## Crystals that contain arsenic: band gap and effective electron mass

The table below lists the band gap and effective electron mass of 8 crystals that contain arsenic, which we calculate with PBE in VASP 6.6.1.

| crystal | structure | band gap (eV) | electron mass (mₑ) |
|---|---|---|---|
| Ga4In4As3P5 | P1 | 0.296 | 0.029 |
| Al2Ga2SbAs3 | Cmm2 | 0.356 | 0.040 |
| Al3SbAs2 | I-4m2 | 1.072 | 0.108 |
| Al4Sb2AsP | P-42m | 0.647 | 0.143 |
| AlAsO4 | P3_221 | 3.871 | 0.525 |
| CsAsH2O4 | P2_1/m | 3.789 | 0.556 |
| NaLiAs2F12 | R-3m | 4.825 | 1.021 |
| Ba2As2O5 | P2_1/c | 3.083 | 1.096 |

The effective electron mass ranges from 0.029 mₑ for Ga4In4As3P5 to 1.096 mₑ for Ba2As2O5. On the whole, the band gap rises with the effective electron mass, with some exceptions. An exception is Ba2As2O5: its effective electron mass of 1.096 mₑ is larger than that of AlAsO4 (0.525 mₑ), while its band gap of 3.083 eV is smaller than that of AlAsO4 (3.871 eV). The 3 crystals that contain antimony have a mean effective electron mass of 0.097 mₑ, the others a mean of 0.645 mₑ.